Here we collect 6 point defects in crystals that contain scandium and their density of states near the Fermi level, maximum shift of a host atom and outward shift of the neighbours. Every value was calculated with r2SCAN, using the unnamed plane-wave code.

| crystal | crystal structure | defect | DOS within 0.4 eV of the Fermi level (states/eV per atom) | max. shift of a host atom (Å) | mean outward shift of neighbours (Å) |
|---|---|---|---|---|---|
| Lu3ScS4 | Pm-3m | Sc vacancy, cell of 31 atoms | 0.396 | 0.020 | 0.02 |
| LiSc2Co | Heusler | Li-on-Sc antisite, cell of 32 atoms | 0.662 | 0.113 | -0.02 |
| ThSc3As4 | Pm-3m | Sc vacancy, cell of 31 atoms | 0.174 | 0.123 | 0.10 |
| Sc7Cl10 | C2/m | Sc vacancy (site 3 of 4), cell of 50 atoms | 0.481 | 0.650 | -0.22 |
| Sc3AuRu2 | P4/mmm | Au-on-Ru antisite, cell of 24 atoms | 0.431 | 0.065 | 0.06 |
| ScAl2 | cubic Laves | Al-on-Sc antisite, cell of 24 atoms | 0.472 | 0.109 | 0.01 |

The Li-on-Sc antisite in LiSc2Co comes out with the highest density of states near the Fermi level, at 0.662 states/eV per atom, while the Sc vacancy in ThSc3As4 has the lowest density of states near the Fermi level, at 0.174 states/eV per atom. There is a rough trend that the density of states near the Fermi level is lower where the outward shift of the neighbours is larger. The Li-on-Sc antisite in LiSc2Co and the Sc vacancy in Sc7Cl10 do not follow this. The outward shift of the neighbours of the Li-on-Sc antisite in LiSc2Co is larger (-0.02 Å versus -0.22 Å), but its density of states near the Fermi level of 0.662 states/eV per atom is higher than the 0.481 states/eV per atom of the Sc vacancy in Sc7Cl10.